# Net spin moment per atom, Fermi velocity and volume per atom in a set of crystals that contain nickel

For 7 crystals that contain nickel, the net spin moment per atom, Fermi velocity and volume per atom were calculated with PBEsol, using VASP, and the results are collected in the following table.

```
crystal                net moment per atom (μB)  mean Fermi velocity (×10⁵ m/s)  volume per atom (Å³)
Co2NiCu (Pmm2)                              1.0                            2.57                10.624
NiAg (P3m1)                                 0.3                            2.51                13.662
NiCu (Pmmn)                                 0.1                            2.30                10.818
FeNiSb (half-Heusler)                       1.1                            1.68                15.947
FeNiPt2 (P2/m)                              1.1                            3.44                13.283
CoNi2Cu (C2/m)                              0.7                            2.59                10.599
Co2NiCu (P3m1)                              0.9                            3.50                10.595
```

The volume per atom ranges from 10.595 Å³ for Co2NiCu (P3m1) to 15.947 Å³ for FeNiSb. On the whole, the crystals with the larger volume per atom are those with the lower Fermi velocity. Compare FeNiPt2 with Co2NiCu (Pmm2). The volume per atom is larger for FeNiPt2 (13.283 Å³, against 10.624 Å³), while the Fermi velocity of FeNiPt2 is higher (3.44 ×10⁵ m/s, against 2.57 ×10⁵ m/s).